**The density, formation energy and volume per atom of crystals of space group P-3m1 that contain sulfur**

Calculations with r2SCAN+rVV10 in VASP 6.6.1 supplied the density, formation energy and volume per atom for the 18 crystals of space group P-3m1 that contain sulfur listed here. Unlike the other columns, the mean atomic mass was not calculated but derived from each formula.

```
crystal     density (g/cm³)  formation energy (eV/atom)  mean atomic mass (u)  volume per atom (Å³)
GeSb4Te6S               6.1                     -0.1467                   113                30.557
Bi4SeS                  8.7                     -0.1924                   158                30.028
In4GeTe6S               6.2                     -0.3321                   111                29.478
Sc4GeTe6S               5.2                     -1.2360                    88                27.950
Sb4SeS                  6.0                     -0.1052                   100                27.528
Ga4GeTe6S               6.1                     -0.2037                    96                26.129
SnSeS                   5.2                     -0.5156                    77                24.640
Zr2As2S                 5.2                     -1.0495                    73                23.320
As4SeS                  5.2                     -0.0264                    68                21.767
GeSnS4                  4.1                     -0.4349                    53                21.394
PtSnS4                  5.8                     -0.5374                    74                20.952
Sc2Ge2S5                3.5                     -1.3000                    44                20.681
Ti3SnS8                 3.5                     -1.2720                    43                20.291
TiMo2Se4S2              5.7                     -0.8594                    69                19.968
MoSeS                   5.9                     -0.8946                    69                19.352
Zr2P2S                  4.7                     -1.1145                    55                19.341
WSeS                    8.4                     -0.7763                    98                19.339
Zr2SN2                  5.6                     -2.0892                    49                14.511
```

Read row by row, the table suggests that the mean atomic mass mostly follows the density upward. The tendency does not hold everywhere. For MoSeS, the density is 5.9 g/cm³, above the 5.2 g/cm³ of Sc4GeTe6S, but the mean atomic mass of MoSeS, 69 u, is lower than that of Sc4GeTe6S, 88 u. It may seem surprising that Sc4GeTe6S is less dense than MoSeS despite having heavier atoms. The explanation lies in how much space those atoms occupy: 27.950 Å³ per atom for Sc4GeTe6S, against 19.352 Å³ for MoSeS.